Listed here are the mean nearest-neighbour distance, density, basal-plane lattice thermal conductivity at 300 K and formation energy of 12 crystals of space group R3m that contain arsenic. All values were obtained from PET-OMat-S calculations run in UPET 0.3.1.

```
crystal     mean nearest-neighbour distance (Å)  density (g/cm³)  basal-plane lattice thermal conductivity at 300 K (W/(m K))  formation energy (eV/atom)
B2SbAs                                   2.1342             5.59                                                          292                        0.26
GaBAs2                                   2.1960             5.12                                                           33                        0.05
B7Sb2As2P3                               2.0453             4.68                                                          168                        0.04
Ga3B2As5                                 2.2576             5.11                                                           19                       -0.01
Ga4SbAs2P                                2.4777             4.91                                                           17                       -0.26
Al4SbAs2P                                2.4733             3.50                                                           33                       -0.39
GaAlAs2                                  2.4846             4.32                                                           36                       -0.41
Al4CdAs4Te                               2.5240             4.20                                                           11                       -0.42
Al4CdAs4Se                               2.4896             4.05                                                           18                       -0.50
Al7As6P                                  2.4588             3.43                                                           52                       -0.50
Al4As3P                                  2.4426             3.30                                                           54                       -0.51
AlBAsN                                   1.8038             4.15                                                          136                       -0.58
```

The lowest formation energy is obtained for AlBAsN (-0.58 eV/atom) and the highest formation energy for B2SbAs (0.26 eV/atom). Where a crystal has a higher formation energy than another, its density is in most cases higher as well. Exceptions exist, such as Al7As6P compared with AlBAsN. The formation energy of Al7As6P (-0.50 eV/atom) is higher than that of AlBAsN (-0.58 eV/atom), but its density (3.43 g/cm³) is lower than 4.15 g/cm³.